**Electron affinity and minimum direct gap of films that contain phosphorus, a worked exercise**

We begin with a table of 9 films that contain phosphorus, giving the electron affinity and minimum direct gap of each as calculated with PBEsol in the program GPAW.

| crystal | crystal structure | film | electron affinity (eV) | minimum direct gap (eV) |
|---|---|---|---|---|
| AgP2(001) | P2_1/c | 14.2 Å | 4.998 | 0.3 |
| Al2AsP(11-20) | R3m | 17.7 Å | 4.575 | 1.4 |
| InBP2(11-20) | R3m | 5.4 Å | 4.114 | 0.4 |
| AlGaSbP(11-20) | R3m | 8.2 Å | 4.063 | 1.2 |
| In2AsP(110) | I-42d | 8.4 Å | 4.018 | 1.1 |
| Ga3As2P(100) | I-4m2 | 7.9 Å | 4.013 | 1.4 |
| B4PN3(11-20) | P3m1 | 6.7 Å | 3.870 | 1.1 |
| In3As2P(11-20) | P3m1 | 4.3 Å | 3.639 | 1.7 |
| In4SbAsP2(010) | Cm | 4.3 Å | 3.628 | 1.7 |

InBP2(11-20) and AlGaSbP(11-20) have almost the same electron affinity, 4.114 eV and 4.063 eV, but clearly different minimum direct gaps: 0.4 eV and 1.2 eV. As a general tendency, where the electron affinity is larger, the minimum direct gap is smaller. Compare Al2AsP(11-20) with In2AsP(110): Al2AsP(11-20) has the larger electron affinity, 4.575 eV as against 4.018 eV, and yet its minimum direct gap (1.4 eV) is larger than that of In2AsP(110) (1.1 eV).